Computed band gap, effective hole mass and electron affinity for single layers

The table below lists band gap, effective hole mass and electron affinity for 6 single layers, calculated with LDA in SIESTA. Structures were not relaxed at this level but taken from a rev-vdW-DF2 relaxation.

```
crystal	band gap (eV)	hole mass (mₑ)	electron affinity (eV)
WMoTe4	1.1	0.55	4.001
MoTe2	1.1	0.70	4.057
MoSe2	1.5	0.69	4.222
PbC2O4	2.9	2.20	3.126
GeSiO3	4.3	1.49	1.742
ZrSnF6	4.9	3.53	2.228
```

For the 3 entries that contain molybdenum, the average band gap comes to 1.2 eV, and for the remainder to 4.0 eV. As a rule, effective hole mass and band gap go up together here: a larger effective hole mass mostly comes with a larger band gap. The tendency breaks for MoTe2 and MoSe2. Although the effective hole mass of MoTe2 (0.70 mₑ) is larger than that of MoSe2 (0.69 mₑ), the band gap of MoTe2 (1.1 eV) is smaller than that of MoSe2 (1.5 eV).